### Crystals of three elements: maximum atomic spin moment and density of states near the Fermi level

For 13 crystals of three elements, I ran PW91 calculations in SIESTA and collected the maximum atomic spin moment and density of states near the Fermi level in the table below. The crystal structures were relaxed with PBEsol beforehand, and these calculations use those geometries. The mean atomic mass column needs no calculation, since it is fixed by the formula.

| crystal | structure | max. spin moment of an atom (μB) | DOS within 0.2 eV of the Fermi level (states/eV per atom) | mean atomic mass (u) |
|---|---|---|---|---|
| NaMnH4 | Cmmm | 2.867 | 0.2 | 14 |
| VSnO4 | Cmmm | 1.004 | 0.2 | 39 |
| FePbO3 | cubic perovskite | 2.844 | 0.3 | 62 |
| ZrCrN2 | P-3m1 | 2.382 | 0.3 | 43 |
| Mn4CdS5 | R-3m | 4.195 | 0.4 | 49 |
| Li2VSe2 | Fmm2 | 2.912 | 0.5 | 45 |
| Mn3GaC | Pm-3m | 1.393 | 0.7 | 49 |
| Fe2Co3Pd3 | R-3m | 2.990 | 1.0 | 76 |
| Fe2Co3Pt3 | R-3m | 2.966 | 1.0 | 109 |
| Co3NiCu4 | C2 | 1.595 | 1.0 | 61 |
| MnCoNi6 | P4/mmm | 3.371 | 1.1 | 58 |
| Co3Ni3Pt2 | P-4m2 | 1.790 | 1.2 | 93 |
| Mn3Fe2Co3 | R-3m | 2.547 | 1.2 | 57 |

Mn4CdS5 has the largest maximum atomic spin moment in the table at 4.195 μB, and VSnO4 the smallest maximum atomic spin moment at 1.004 μB. There is no clear trend between the mean atomic mass and the maximum atomic spin moment here.